### Calculated mean nearest-neighbour distance and density of states near the Fermi level of sheets that contain tellurium

For 9 sheets that contain tellurium, we calculated the mean nearest-neighbour distance and density of states near the Fermi level with PBE, using VASP, and the results are collected in the table below.

| crystal | mean nearest-neighbour distance (Å) | DOS within 0.2 eV of the Fermi level (states/eV per atom) |
|---|---|---|
| Zr2Mo2Te3Se5 | 2.648 | 0.75 |
| Nb3TeS5 | 2.522 | 0.92 |
| HfTeSe | 2.753 | 0.17 |
| VMoTe4 | 2.722 | 0.48 |
| LaTe3 | 3.200 | 0.23 |
| Ga2TeSe2 | 2.644 | 0.29 |
| Hf3TiTe4Se4 | 2.701 | 0.24 |
| NbCrTe4 | 2.734 | 0.44 |
| Au2Te2S | 2.724 | 0.59 |

- Crystals with a larger mean nearest-neighbour distance tend to have a lower density of states near the Fermi level.
- Compare Au2Te2S with Ga2TeSe2. The mean nearest-neighbour distance is larger for Au2Te2S (2.724 Å against 2.644 Å), but the density of states near the Fermi level of Au2Te2S is higher (0.59 states/eV per atom against 0.29 states/eV per atom).
- NbCrTe4 and Hf3TiTe4Se4 likewise do not follow the pattern: with a mean nearest-neighbour distance of 2.734 Å, NbCrTe4 lies above Hf3TiTe4Se4 at 2.701 Å, but the density of states near the Fermi level of NbCrTe4, 0.44 states/eV per atom, is higher than the 0.24 states/eV per atom found for Hf3TiTe4Se4.
- Zr2Mo2Te3Se5 and Ga2TeSe2 have nearly the same mean nearest-neighbour distance (2.648 Å and 2.644 Å), but their density of states near the Fermi level differs clearly, at 0.75 states/eV per atom and 0.29 states/eV per atom.